**Computed density of states near the Fermi level, mean nearest-neighbour distance and density across crystals that contain aluminium**

Here we compare density of states near the Fermi level, mean nearest-neighbour distance and density for 12 crystals that contain aluminium. The values come from calculations with PBE, run in SIESTA 5.4.2.

```
crystal     structure  DOS within 0.2 eV of the Fermi level (states/eV per atom)  mean nearest-neighbour distance (Å)  density (g/cm³)
Al3NiCu          P3m1                                                      0.201                                2.447             4.69
Zr2HfAlN4       I-4m2                                                      0.207                                2.155             8.07
SrLuAl4Ge4       P2/m                                                      0.208                                2.651             4.99
AlCu             C2/m                                                      0.212                                2.481             5.28
AlGa2AuP4          Pm                                                      0.332                                2.391             4.72
Al2Ga       CdI2 type                                                      0.373                                2.875             4.01
Al7Ag           P-6m2                                                      0.399                                2.865             3.69
SrAlSi          P-6m2                                                      0.414                                2.787             3.16
Al6Co          I4/mmm                                                      0.431                                2.659             3.49
Al3Sn          I4/mmm                                                      0.432                                3.000             4.21
Zn2Al3Ni5      P4/mmm                                                      0.517                                2.492             6.96
Al4Co3           C2/m                                                      0.943                                2.404             4.74
```

Compare the two ends. Zr2HfAlN4 shows the highest density, 8.07 g/cm³. SrAlSi shows the lowest density, 3.16 g/cm³. In most cases, the mean nearest-neighbour distance is smaller when the density is higher. This is a tendency, not a law. Take Zn2Al3Ni5 and AlGa2AuP4. Zn2Al3Ni5 has the higher density, 6.96 g/cm³ against 4.72 g/cm³. But its mean nearest-neighbour distance is larger, 2.492 Å against 2.391 Å. Expect slightly too low densities here. PBE usually gives volumes a little larger than measured.